## A table of point defects in crystals that contain tantalum with their maximum atomic spin moment and maximum gap near the Fermi level

The following table gives the calculated maximum atomic spin moment and maximum gap near the Fermi level for each of 11 point defects in crystals that contain tantalum. All values were obtained with PBE in SIESTA.

```
crystal,crystal structure,defect,max. spin moment of an atom (μB),max. gap near the Fermi level (eV)
Ta3NbO10,Amm2,"Ta vacancy (site 2 of 3), cell of 27 atoms",1.16,1.204
TaSbO5,C2/m,"Ta vacancy, cell of 27 atoms",1.06,1.443
LuScTa2O8,C2,"Ta vacancy (site 2 of 2), cell of 23 atoms",1.05,3.037
LiTaO3,R3c,"Ta vacancy, cell of 39 atoms",1.01,2.208
TaNbAl2O8,Cm,"N-doped, cell of 36 atoms",0.69,2.487
Ta2O5,Cmmm,10% N,0.66,0.721
Li2TaSbO6,R-3,"Ta vacancy, cell of 39 atoms",0.60,2.397
KTaO3,P4/mmm,"N-doped, −1% biaxial strain in the (001) plane, cell of 30 atoms",0.59,1.196
LaTaO4,Cmc2_1,"P-doped, cell of 24 atoms",0.52,1.383
TaAlN2O,Cc,"W-doped, cell of 30 atoms",0.51,2.167
Sr2TaAlO6,Fm-3m,"Sr-on-Ta antisite, cell of 40 atoms",0.30,3.507
```

No consistent connection between the maximum atomic spin moment and the maximum gap near the Fermi level can be discerned in these data. A comparison of the Ta vacancy in Li2TaSbO6 and N-doped KTaO3 is instructive. Their maximum atomic spin moments nearly coincide, at 0.60 μB and 0.59 μB, while their maximum gaps near the Fermi level are 2.397 eV and 1.196 eV. Of the crystals in the table, the Sr-on-Ta antisite in Sr2TaAlO6 has the largest maximum gap near the Fermi level, at 3.507 eV, and Ta2O5 with 10% N the smallest, at 0.721 eV. For the 3 crystals that contain aluminium, the mean maximum gap near the Fermi level amounts to 2.720 eV, compared with 1.699 eV for the remainder of the table.